The effective electron mass and band gap of crystals that contain hydrogen

For this report I calculated the effective electron mass and band gap of 6 crystals that contain hydrogen, using revTPSS in VASP 6.6.1, and the results are gathered in the table below. All structures had first been relaxed with PBEsol, and these relaxed structures were then used for the calculations. The mean atomic mass is fixed by the formula, so it is not one of the calculated results.

| crystal | structure | electron mass (mₑ) | mean atomic mass (u) | band gap (eV) |
|---|---|---|---|---|
| Li3InH8N4 | I-4 | 1.2 | 12 | 1.356 |
| ScH2F | P4/mmm | 1.0 | 16 | 2.770 |
| LaH2F | P4/mmm | 0.9 | 40 | 2.672 |
| CsNaH2 | R-3m | 0.5 | 39 | 2.536 |
| Li3AgH8N4 | I-4 | 0.5 | 12 | 1.896 |
| CsRbH2 | R-3m | 0.5 | 55 | 2.922 |

On the whole, crystals with a higher mean atomic mass also have a larger band gap, although the pattern is not perfect. LaH2F goes against this. Its mean atomic mass is higher than that of ScH2F (40 u against 16 u), yet its band gap is smaller (2.672 eV against 2.770 eV). Of the crystals in the table, CsRbH2 has the largest band gap (2.922 eV) and Li3InH8N4 has the smallest band gap (1.356 eV).